For 9 crystals that contain copper I calculated the formation energy, density and mean nearest-neighbour distance with PBE, using VASP. The results are in the table below. The mean atomic mass is not a calculated result. It follows from the formula.

```json
[
  {"crystal": "Li2CuF3 (I4/mmm)", "formation energy (eV/atom)": -2.1711, "density (g/cm³)": 3.6, "mean atomic mass (u)": 22, "mean nearest-neighbour distance (Å)": 2.015},
  {"crystal": "ZnCuS4 (P2_1/c)", "formation energy (eV/atom)": -0.2190, "density (g/cm³)": 4.1, "mean atomic mass (u)": 43, "mean nearest-neighbour distance (Å)": 2.199},
  {"crystal": "Li2TiCu2S4 (Cm)", "formation energy (eV/atom)": -0.9725, "density (g/cm³)": 3.1, "mean atomic mass (u)": 35, "mean nearest-neighbour distance (Å)": 2.324},
  {"crystal": "TiCu4W3 (I4mm)", "formation energy (eV/atom)": 0.2504, "density (g/cm³)": 12.3, "mean atomic mass (u)": 107, "mean nearest-neighbour distance (Å)": 2.604},
  {"crystal": "Ti4NiCu5 (P4/mmm)", "formation energy (eV/atom)": -0.0479, "density (g/cm³)": 6.7, "mean atomic mass (u)": 57, "mean nearest-neighbour distance (Å)": 2.608},
  {"crystal": "CoCu5Sn2 (Pmm2)", "formation energy (eV/atom)": 0.0540, "density (g/cm³)": 9.0, "mean atomic mass (u)": 77, "mean nearest-neighbour distance (Å)": 2.609},
  {"crystal": "AlCu (P4/mmm)", "formation energy (eV/atom)": -0.1535, "density (g/cm³)": 5.5, "mean atomic mass (u)": 45, "mean nearest-neighbour distance (Å)": 2.626},
  {"crystal": "CuAu2Sn3 (Cmc2_1)", "formation energy (eV/atom)": -0.1337, "density (g/cm³)": 10.1, "mean atomic mass (u)": 136, "mean nearest-neighbour distance (Å)": 2.758},
  {"crystal": "Sr2Cd5Cu5 (P-6m2)", "formation energy (eV/atom)": -0.0922, "density (g/cm³)": 6.8, "mean atomic mass (u)": 88, "mean nearest-neighbour distance (Å)": 2.760}
]
```

Crystals with a higher mean atomic mass mostly have a higher density as well, though not in every case. Li2TiCu2S4 does not fit the trend. Compared with Li2CuF3, its mean atomic mass is higher (35 u against 22 u), while its density is lower (3.1 g/cm³ against 3.6 g/cm³).

Li2TiCu2S4 has the heavier atoms and still the lower density. Density is the mean atomic mass over the volume per atom, and each atom of Li2TiCu2S4 takes up more room, 18.9 Å³ compared with 10.4 Å³ for Li2CuF3. Density ranges from 3.1 g/cm³ for Li2TiCu2S4 up to 12.3 g/cm³ for TiCu4W3.